### Computed work function and density of states near the Fermi level for films with (110) faces

The table lists the work function and density of states near the Fermi level of 10 films with (110) faces. All values were calculated with rSCAN in GPAW. Before the calculations, each structure was relaxed with PBE.

| crystal | crystal structure | film | work function (eV) | DOS within 0.2 eV of the Fermi level (states/eV per atom) |
|---|---|---|---|---|
| ZnCu4(110) | I4/m | 12.3 Å | 4.4 | 0.30 |
| VAu4(110) | I4/m | 13.8 Å | 4.9 | 0.47 |
| Ta(110) | bcc | 11.7 Å | 4.9 | 1.27 |
| WMoSi4(110) | Cmme | 5.9 Å | 5.0 | 0.41 |
| NbC(110) | zinc blende | 8.6 Å | 4.1 | 0.34 |
| ZrNbCN(110) | P4/mmm | 4.6 Å | 2.8 | 0.40 |
| WSiGe(110) | – | 9 Å, Ge at the surface | 4.5 | 0.55 |
| LiAg(110) | CsCl type | 13.5 Å | 3.6 | 0.30 |
| HfTaNbC3(110) | I4mm | 9.1 Å | 3.5 | 0.23 |
| TiVGe4(110) | F222 | 6.5 Å | 4.5 | 0.56 |

The largest work function belongs to WMoSi4(110) (5.0 eV), the smallest work function to ZrNbCN(110) (2.8 eV). The work function mostly goes up with the density of states near the Fermi level. The tendency does not hold for TiVGe4(110) and WMoSi4(110). With 0.56 states/eV per atom, TiVGe4(110) has a higher density of states near the Fermi level than WMoSi4(110) (0.41 states/eV per atom), while its work function, 4.5 eV, is smaller than that of WMoSi4(110) (5.0 eV). The 3 crystals that contain niobium have a mean work function of 3.5 eV, the rest one of 4.5 eV.